Listed below are 10 crystals of space group P-62m with their Poisson's ratio, Young's modulus and elastic constant C11, as obtained from MACE-MPA-0 calculations in MACE.

```
crystal      Poisson's ratio  Young's modulus (GPa)  C11 (GPa)
Hf3Sb2S3                0.29                   91.7     141.89
Zr3Al3Cu2Pt             0.29                  141.3     172.70
Hf3Bi2S3                0.30                   79.3     133.61
Sc6TiTe2                0.30                   63.5      78.19
Sc6VTe2                 0.30                   72.5      89.01
Hf3As2S3                0.33                   87.4     185.45
Al2Pd                   0.35                  114.2     225.26
InPd5                   0.36                  118.4     200.79
Hf3P2S3                 0.38                   72.8     205.78
Pd6Si2Ge                0.38                  118.0     222.13
```

- Down the group, the Poisson's ratio neither rises nor falls throughout: Hf3P2S3 0.38, Hf3As2S3 0.33, Hf3Sb2S3 0.29, Hf3Bi2S3 0.30.
- The table shows a tendency for the Poisson's ratio to be higher in crystals whose elastic constant C11 is higher.
- Against the trend, Hf3Sb2S3, although its elastic constant C11 (141.89 GPa) is higher than that of Sc6TiTe2 (78.19 GPa), has a Poisson's ratio of 0.29, which is lower than the 0.30 of Sc6TiTe2.
- The comparison of Zr3Al3Cu2Pt with Sc6VTe2 is also not in line with the tendency: Zr3Al3Cu2Pt has the higher elastic constant C11 of the two (172.70 GPa for Zr3Al3Cu2Pt, 89.01 GPa for Sc6VTe2), and nevertheless its Poisson's ratio is lower (0.29 for Zr3Al3Cu2Pt, 0.30 for Sc6VTe2).
- Averaged over the 3 crystals that contain palladium, the Poisson's ratio is 0.36. Over the others it is 0.31.